# Computed mean nearest-neighbour distance and effective electron mass, crystals of space group I4/mmm

Scope: 12 crystals of space group I4/mmm. Quantities: mean nearest-neighbour distance and effective electron mass. Method: r2SCAN, run in VASP.

| crystal | mean nearest-neighbour distance (Å) | electron mass (mₑ) |
|---|---|---|
| Cs2Cd2Br5Cl | 2.95 | 0.199 |
| Cs2SnBr4Cl2 | 2.83 | 0.474 |
| RbCuO | 2.17 | 0.516 |
| Sr4Sb2O | 2.86 | 0.241 |
| K4Br2O | 2.78 | 0.415 |
| Al2ClF5 | 1.87 | 0.496 |
| BaSr2Hf4PbO12 | 2.22 | 0.799 |
| Mg4CBr4 | 2.58 | 0.171 |
| Na5Cl4F | 2.56 | 0.475 |
| Al2GaN3 | 2.02 | 0.494 |
| Cs2SnBr2Cl4 | 2.78 | 0.530 |
| Pb4TeSe2S | 3.04 | 0.150 |

Most crystals with a larger effective electron mass show a smaller mean nearest-neighbour distance. One exception is Cs2SnBr4Cl2 against Mg4CBr4: Cs2SnBr4Cl2 has the larger effective electron mass (0.474 mₑ against 0.171 mₑ), yet its mean nearest-neighbour distance is larger (2.83 Å against 2.58 Å).